For 6 crystals of space group P2_1/c that contain antimony we compute the formation energy, density, volume per atom and lattice parameter b with PET-OMAD-S, using UPET 0.3.1, and collect the results in the table below.

| crystal | formation energy (eV/atom) | density (g/cm³) | volume per atom (Å³) | b (Å) |
|---|---|---|---|---|
| AgSb2 | 0.127 | 6.790 | 28.6 | 5.88 |
| RuSbS | −0.530 | 7.814 | 18.1 | 6.11 |
| OsSbS | −0.319 | 10.390 | 18.3 | 6.12 |
| NaSb | −0.320 | 4.115 | 29.2 | 6.34 |
| KSb | −0.422 | 3.587 | 37.2 | 6.94 |
| CsSb | −0.474 | 4.663 | 45.3 | 7.32 |

A larger volume per atom tends to go with a lower density in this table. OsSbS and RuSbS depart from the trend. With a volume per atom of 18.3 Å³, OsSbS exceeds RuSbS (18.1 Å³), yet the density of OsSbS, 10.390 g/cm³, is higher than that of RuSbS, 7.814 g/cm³. What makes OsSbS denser than RuSbS, in spite of its larger volume per atom, is the mean atomic mass. It amounts to 115 u for OsSbS and to 85 u for RuSbS. Among these crystals, OsSbS has the highest density, 10.390 g/cm³, and KSb the lowest, 3.587 g/cm³.